### Calculated mean nearest-neighbour distance and surface energy for films with (10-10) faces

The table lists mean nearest-neighbour distance and surface energy for 10 films with (10-10) faces. All values were calculated with PET-OMAD-S in UPET.

```
crystal            crystal structure    film  mean nearest-neighbour distance (Å)  surface energy (J/m²)
CdSe(10-10)                 wurtzite   7.4 Å                               2.5674                    0.3
AlInS3(10-10)               P6_3/mmc  13.5 Å                               2.3944                    0.4
MgZnSe2(10-10)                P6_3mc   7.2 Å                               2.4267                    0.4
LiGaS2(10-10)                  P-3m1   9.2 Å                               2.4347                    0.5
SnPb2Te2Se(10-10)              P-3m1   3.8 Å                               2.9018                    0.5
AlIn2P3(10-10)                 P-3m1  13.2 Å                               2.5152                    0.7
ZnS(10-10)                    P6_3mc   4.4 Å                               2.1755                    0.9
GaN(10-10)                  wurtzite   8.4 Å                               1.8762                    1.7
YZrN2(10-10)                    R-3m   9.5 Å                               2.1758                    2.7
TaNb3V2N6(10-10)               P-62m   4.3 Å                               2.0023                    2.8
```

Surface energy and mean nearest-neighbour distance tend to move in opposite directions. Where the surface energy is higher, the mean nearest-neighbour distance is mostly smaller. Compare AlIn2P3(10-10) with AlInS3(10-10). AlIn2P3(10-10) has the higher surface energy (0.7 J/m² against 0.4 J/m²), but its mean nearest-neighbour distance is larger (2.5152 Å against 2.3944 Å). The mean nearest-neighbour distance of SnPb2Te2Se(10-10) is 2.9018 Å, the largest here. The mean nearest-neighbour distance of GaN(10-10) is 1.8762 Å, the smallest here.